**A table of Young's modulus and bulk modulus for crystals that contain vanadium**

Here, 12 crystals that contain vanadium are listed with their Young's modulus and bulk modulus. Each value was computed with MACE-MPA-0 in MACE.

```
crystal	Young's modulus (GPa)	bulk modulus (GPa)
VCrB4 (Immm)	517	269.29
V2W2CN3 (Pmm2)	425	403.63
VW2Si5Ge (Cm)	381	237.21
Ta2NbV2CrC4 (Pm)	314	271.43
Ta2V2C3N (Fmm2)	280	291.29
VMnAlC (P3m1)	247	165.46
TiVO4 (P-42_1m)	225	193.08
Ti3V2Ge3 (P6_3/mcm)	189	160.34
VCoNiSi6 (I4mm)	149	142.64
Hf2NbVO8 (C222)	106	147.38
ZrV (Cmmm)	63	95.08
TiVSi (half-Heusler)	45	111.73
```

When the Young's modulus is higher, the bulk modulus is usually higher too. One exception can be seen when VCrB4 is compared with Ta2V2C3N. VCrB4 has the higher Young's modulus, 517 GPa against 280 GPa. But its bulk modulus is lower, 269.29 GPa against 291.29 GPa.